Here are 10 films that contain mercury, and for each one we've got the ionisation energy, electron affinity and minimum direct gap, computed with LDA using VASP. The atomic positions and cells were relaxed with PBEsol first.

| crystal | crystal structure | film | ionisation energy (eV) | electron affinity (eV) | minimum direct gap (eV) |
|---|---|---|---|---|---|
| Hg6Te5Se(010) | Cm | 13.7 Å | 5.0 | 4.9 | 0.170 |
| Ga2HgSe2(010) | C2/m | 9.3 Å | 5.2 | 4.5 | 0.746 |
| Hg2TeSe(110) | Pmc2_1 | 7.8 Å | 5.3 | 4.7 | 0.549 |
| MgZnHgTe3(100) | Imm2 | 11.2 Å | 5.4 | 4.3 | 1.121 |
| Hg2TeS(11-20) | P3m1 | 8.8 Å | 5.5 | 4.7 | 0.802 |
| CdHgTeSe(11-20) | P3m1 | 8.9 Å | 5.6 | 4.7 | 0.940 |
| Hg2SeS(11-20) | P3m1 | 4.3 Å | 5.7 | 4.3 | 1.387 |
| HgCdSe2(11-20) | P3m1 | 8.7 Å | 5.8 | 4.8 | 1.022 |
| HgSe(10-10) | P3_121 | 13.5 Å | 5.8 | 5.0 | 0.917 |
| ScGaHgO4(11-20) | R3m | 6.7 Å | 6.6 | 5.0 | 1.722 |

Of all the crystals listed, ScGaHgO4(11-20) comes out with the largest minimum direct gap, 1.722 eV, while Hg6Te5Se(010) has the smallest, 0.170 eV. Roughly speaking, crystals with a larger minimum direct gap tend to have a higher ionisation energy too. MgZnHgTe3(100) and HgSe(10-10) don't follow the trend. The minimum direct gap of MgZnHgTe3(100) is 1.121 eV, that of HgSe(10-10) 0.917 eV, yet MgZnHgTe3(100) has the lower ionisation energy: 5.4 eV against 5.8 eV. Averaged over the 5 crystals that contain tellurium, minimum direct gap comes to 0.716 eV. For all the others it's 1.159 eV.